**Calculated mean nearest-neighbour distance, elastic constant C44, elastic constant C11 and elastic constant C12 of crystals of two elements**

The table lists the mean nearest-neighbour distance, elastic constant C44, elastic constant C11 and elastic constant C12 of 10 crystals of two elements, which we calculate with SevenNet-0 in SevenNet 0.13.0.

```
crystal	structure	mean nearest-neighbour distance (Å)	C44 (GPa)	C11 (GPa)	C12 (GPa)
Hf8C5	R-3m	2.2721	72	301.07	123.8
CrBe12	I4/mmm	2.1433	53	281.50	116.4
ScPd3	Cu3Au type	2.8387	47	184.23	122.0
YAl3	Cu3Au type	3.0148	41	104.19	63.7
Al2Ni	antifluorite	2.4373	40	189.34	95.4
NbCu	R-3m	2.7662	30	153.18	134.8
Nb4N	Pm-3m	2.3493	26	241.53	155.4
GeTe	rock salt	3.0041	19	169.43	4.3
SmS	rock salt	2.8343	11	175.25	35.4
Ag5Hg4	I4/mmm	2.9695	4	66.87	63.7
```

The data show a broad trend in which the mean nearest-neighbour distance is smaller where the elastic constant C11 is higher. Compared with NbCu, ScPd3 has a higher elastic constant C11 (184.23 GPa against 153.18 GPa) but a larger mean nearest-neighbour distance (2.8387 Å against 2.7662 Å), contrary to the trend. With 3.0148 Å, YAl3 tops the table in mean nearest-neighbour distance, and CrBe12 comes last with 2.1433 Å.